Ionisation energy, electron affinity and minimum direct gap in films that contain indium

The ionisation energy, electron affinity and minimum direct gap of 6 films that contain indium follow. They were calculated with VASP 6.6.1, using HSE06. Before these calculations, the structures were relaxed with PBEsol.

| crystal | crystal structure | film | ionisation energy (eV) | electron affinity (eV) | minimum direct gap (eV) |
|---|---|---|---|---|---|
| GaInO3(100) | C2/m | 12.7 Å | 7.801 | 4.3 | 3.468 |
| Al2InP3(010) | Imm2 | 17.8 Å | 5.970 | 4.3 | 2.359 |
| InCuSe2(110) | I-42d | 4.1 Å | 5.854 | 3.7 | 2.152 |
| InCl(001) | – | 9 Å, In at the surface | 5.386 | 3.1 | 2.466 |
| InTlTe2(101) | I4/mcm | 8.1 Å | 5.094 | 3.7 | 1.670 |
| Sc2InN3(001) | – | 10 Å, Sc at the surface | 4.193 | 2.6 | 1.625 |

Of all entries, GaInO3(100) has the largest minimum direct gap: 3.468 eV. At the other end is Sc2InN3(001), with 1.625 eV. There is a positive tendency. Where the minimum direct gap is larger, the ionisation energy is mostly higher too. An exception: InCl(001) has a larger minimum direct gap than Al2InP3(010) (2.466 eV against 2.359 eV). Its ionisation energy is lower all the same (5.386 eV against 5.970 eV).